Crystals of space group P-6 that contain nitrogen compared by maximum zone-centre phonon frequency without LO shift, lattice parameter c and volume per atom

For this comparison I took 8 crystals of space group P-6 that contain nitrogen and calculated their maximum zone-centre phonon frequency without LO shift, lattice parameter c and volume per atom with PBEsol, using VASP.

```
crystal   max. phonon at Γ, no LO shift (cm⁻¹)  c (Å)  volume per atom (Å³)
Ta2VN3                                   698.8   2.82                 10.52
Ta2MoN3                                  673.0   2.88                 11.05
Ta2WN3                                   670.0   2.89                 11.07
Ta2NbN3                                  688.9   2.90                 11.25
Si3Sn3N8                                 947.9   3.15                 13.09
Hf3Si3N8                                 965.7   3.14                 13.37
Zr3Si3N8                                 951.5   3.15                 13.52
Ge3Sn3N8                                 841.9   3.24                 14.20
```

- Crystals with a larger volume per atom mostly turn out to have a higher maximum zone-centre phonon frequency without LO shift as well.
- The rule does not hold for Ta2WN3 compared with Ta2VN3. Its volume per atom is larger (11.07 Å³ versus 10.52 Å³), but its maximum zone-centre phonon frequency without LO shift is lower (670.0 cm⁻¹ versus 698.8 cm⁻¹).
- Likewise, Ge3Sn3N8 has a larger volume per atom than Hf3Si3N8 (14.20 Å³ and 13.37 Å³), while the maximum zone-centre phonon frequency without LO shift of Ge3Sn3N8, 841.9 cm⁻¹, is lower than the 965.7 cm⁻¹ of Hf3Si3N8.
- The highest maximum zone-centre phonon frequency without LO shift in the table belongs to Hf3Si3N8, at 965.7 cm⁻¹, and the lowest to Ta2WN3, at 670.0 cm⁻¹.
- The 4 crystals that contain tantalum average 682.7 cm⁻¹ in maximum zone-centre phonon frequency without LO shift. The remaining ones average 926.8 cm⁻¹.